This table collects calculated density of states near the Fermi level, outward shift of the neighbours and defect formation energy for 13 point defects in crystals that contain tantalum, obtained with LDA as implemented in the unnamed plane-wave code.

| crystal | crystal structure | defect | DOS within 0.4 eV of the Fermi level (states/eV per atom) | mean outward shift of neighbours (Å) | defect formation energy (eV) |
|---|---|---|---|---|---|
| TaC | WC type | C vacancy, cell of 35 atoms | 0.67 | 0.061 | 0.4 |
| TiTaNbC3 | Cm | Ta-on-Ti antisite, +0.75% biaxial strain in the (10-10) plane, cell of 24 atoms | 0.32 | 0.015 | 0.5 |
| HfTa2C3 | Immm | C vacancy (site 1 of 2), cell of 29 atoms | 0.27 | 0.085 | 0.9 |
| TaNbC2 | P-6m2 | C vacancy (next to 2 Nb and 3 Ta), cell of 47 atoms | 0.37 | −0.016 | 1.3 |
| Ta4GeC3 | P-43m | C vacancy, cell of 63 atoms | 0.45 | −0.144 | 1.5 |
| TiTaAl2 | C2/m | Ti vacancy (next to 8 Al, 2 Ta and 2 Ti), cell of 35 atoms | 0.64 | −0.018 | 2.3 |
| Hf3TaNb2N6 | P3m1 | Hf vacancy (site 3 of 3), cell of 47 atoms | 0.23 | 0.056 | 2.9 |
| Ta2W2CN3 | Cmm2 | C vacancy, cell of 31 atoms | 0.31 | −0.010 | 2.9 |
| TaRe | Cmmm | Re vacancy, cell of 31 atoms | 0.55 | −0.013 | 3.2 |
| TaNbN2 | Imm2 | Ta vacancy, cell of 31 atoms | 0.22 | 0.119 | 3.9 |
| TaNbRu6 | C2/m | Ta vacancy, cell of 31 atoms | 1.10 | −0.079 | 4.1 |
| Ta2Nb4C3 | Cm | Ta vacancy (site 2 of 2), cell of 26 atoms | 0.51 | 0.087 | 5.2 |
| BaTaNb2O6 | Amm2 | O vacancy (next to 2 Nb and 2 Ta), cell of 29 atoms | 0.34 | 0.021 | 5.5 |

Between outward shift of the neighbours and defect formation energy, the table shows no evident trend.

Defect energies refer to neutral defects, with atoms exchanged with the pure elements.